Minimum direct gap and lattice parameter a of crystals of space group R3m that contain bromine

The table below gives the minimum direct gap and lattice parameter a of 8 crystals of space group R3m that contain bromine, calculated with rev-vdW-DF2 in VASP. Mean atomic masses are included for reference. They are fixed by the composition and do not come from the calculations.

| crystal | minimum direct gap (eV) | a (Å) | mean atomic mass (u) |
|---|---|---|---|
| YbGePBr | 1.14 | 3.87 | 89.14 |
| Ga2PBr | 1.48 | 3.90 | 62.58 |
| SnPbI2Br2 | 2.04 | 4.45 | 123.25 |
| Ga2AsBr | 1.16 | 4.04 | 73.57 |
| Ga2BiBr | 0.55 | 4.47 | 107.08 |
| PbIBr | 2.32 | 4.50 | 138.00 |
| SrSnI2Br2 | 2.17 | 4.54 | 103.32 |
| GeSnI2Br2 | 1.73 | 4.25 | 100.82 |

The lattice parameter a and the mean atomic mass broadly rise together: entries whose lattice parameter a is larger mostly have a mean atomic mass that is higher too. SrSnI2Br2 and SnPbI2Br2 illustrate an exception: the lattice parameter a of SrSnI2Br2 (4.54 Å) is larger than that of SnPbI2Br2 (4.45 Å), but the mean atomic mass of SrSnI2Br2 (103.32 u) is lower than that of SnPbI2Br2 (123.25 u). Among the crystals that contain iodine, 4 in all, the mean lattice parameter a comes to 4.44 Å, whereas the other entries give a mean of 4.07 Å.